# Calculated lattice parameter b, mean nearest-neighbour distance and lattice parameter c for crystals of space group Amm2 that contain arsenic

Calculated lattice parameter b, mean nearest-neighbour distance and lattice parameter c for 6 crystals of space group Amm2 that contain arsenic (r2SCAN+D4, VASP). The mean atomic mass needs no calculation beyond the formula.

```
crystal      b (Å)  mean atomic mass (u)  mean nearest-neighbour distance (Å)   c (Å)
AlGa3BiAs3  8.2399                    84                                2.482  11.652
Al4SbAs3    8.1875                    57                                2.479  11.576
AlGa3SbAs3  8.1600                    73                                2.470  11.537
Al4As3P     7.9293                    45                                2.409  11.216
AlGa3As3P   7.9131                    61                                2.402  11.179
Al4As3N     7.5800                    43                                2.181  10.627
```

Of all entries, AlGa3BiAs3 shows the largest lattice parameter c (11.652 Å) and Al4As3N the smallest (10.627 Å). Listing by lattice parameter c or by mean nearest-neighbour distance gives the same sequence throughout the table. Split by whether they contain gallium: 3 crystals do, with a mean lattice parameter c of 11.456 Å, and the rest average 11.140 Å.